The table lists density and Young's modulus for 6 crystals that contain aluminium, calculated with PBE in GPAW.

```
crystal            density (g/cm³)  Young's modulus (GPa)
Al3Sb2As (Imm2)                4.0                  80.26
AlInF6 (R-3)                   4.0                  73.09
Al2GaSbAs2 (Cm)                4.3                  88.48
AlAsO3 (R3m)                   4.3                 114.98
Al2InAs2N (I-4m2)              4.7                  94.14
TiNbAlC (P-6m2)                5.2                 279.28
```

The Young's modulus ranges from 73.09 GPa for AlInF6 to 279.28 GPa for TiNbAlC. As a rule, though not without exceptions, the Young's modulus is higher for crystals whose density is higher. The tendency does not hold for Al2InAs2N and AlAsO3. Although the density of Al2InAs2N is higher (4.7 g/cm³ compared with 4.3 g/cm³), its Young's modulus of 94.14 GPa is lower than the 114.98 GPa of AlAsO3.